# Table of band gap and density for crystals that contain indium

Listed here are band gap and density for 10 crystals that contain indium. The values were obtained from calculations with r2SCAN-L in VASP.

| crystal | band gap (eV) | density (g/cm³) |
|---|---|---|
| Mg2InCuS4 (I-42m) | 1.36 | 3.4 |
| Al2InAs3 (P3m1) | 1.14 | 4.4 |
| AlGa2InAs4 (P-42m) | 0.71 | 5.0 |
| GaInAg2TeSe3 (P1) | 0.47 | 5.6 |
| In2Ag2TeSe3 (C2) | 0.30 | 5.6 |
| In2Pd (P4/mmm) | 0.00 | 8.5 |
| InCu2 (C2/m) | 0.00 | 8.7 |
| Ti2InW (P4/mmm) | 0.00 | 9.3 |
| In4PN3 (P3m1) | 0.00 | 6.1 |
| In2Au (P4/mmm) | 0.00 | 9.8 |

Where the band gap is larger, the density is usually lower.

Some of these crystals exist only on paper, and whether all of them can be made is not shown by calculations of this kind.